Films with (100) faces: mean nearest-neighbour distance and surface energy

Listed here are 9 films with (100) faces together with their mean nearest-neighbour distance and surface energy. The values were computed with PET-MAD-S 1.6 in UPET.

```
crystal      crystal structure    film  mean nearest-neighbour distance (Å)  surface energy (J/m²)
Al2AsP(100)              P-4m2  17.9 Å                                2.391                   0.91
WMoN2(100)                Pnnm   9.8 Å                                2.107                   1.98
Lu4S5O(100)                 C2  14.7 Å                                2.406                   0.74
CuPt(100)                 C2/m  10.6 Å                                2.555                   1.99
MgZnF4(100)               Cmmm  12.9 Å                                1.968                   0.62
ScZnPd(100)               Cmcm   6.4 Å                                2.654                   1.60
TiCuGe(100)               Cmcm   5.6 Å                                2.513                   1.88
TaNbCN(100)               Imm2   6.0 Å                                2.107                   3.20
NaAlSi(100)             P4/nmm  16.4 Å                                2.714                   0.70
```

Within this set, the surface energy gives no clear indication of the mean nearest-neighbour distance. With a surface energy of 1.98 J/m², WMoN2(100) is close to CuPt(100) (1.99 J/m²). The mean nearest-neighbour distance of the two is nonetheless quite different, 2.107 Å for WMoN2(100) and 2.555 Å for CuPt(100).